Listed here are 15 crystals that contain niobium together with their Poisson's ratio, Young's modulus and longitudinal speed of sound. The values were computed with PBEsol in VASP.

```
crystal,Poisson's ratio,Young's modulus (GPa),longitudinal speed of sound (km/s)
NbV (P4/mmm),0.4341,73,5.304
Sc2TaNbO8 (C222),0.3706,135,6.793
Rb2KTaNb2O9 (P3m1),0.3664,102,5.388
Lu2NbAlO7 (Cm),0.3388,123,5.498
NbNi2Si2 (I4/mmm),0.3174,229,6.816
NbMo3 (Fm-3m),0.3095,294,6.378
RbNbO3 (Amm2),0.2930,133,5.597
Na2NbVO6 (Fm-3m),0.2868,250,8.755
NbSe (NiAs type),0.2826,216,5.794
TaNbP2O10 (P4mm),0.2800,172,6.691
TiNbN2 (P4/mmm),0.2685,441,8.836
Ba2YNbO6 (Fm-3m),0.2665,208,6.463
HfNb2CN2 (P-3m1),0.2541,444,7.261
Nb2AsC (P6_3/mmc),0.2522,332,7.040
LiNbCl6 (R-3),0.2025,25,3.180
```

The highest longitudinal speed of sound in the table is that of TiNbN2, at 8.836 km/s, and the lowest is that of LiNbCl6, at 3.180 km/s. The data show that a higher longitudinal speed of sound is usually found alongside a higher Young's modulus. Compared with Sc2TaNbO8, NbMo3 has a higher Young's modulus, 294 GPa against 135 GPa. Its longitudinal speed of sound, however, is lower: 6.378 km/s against 6.793 km/s.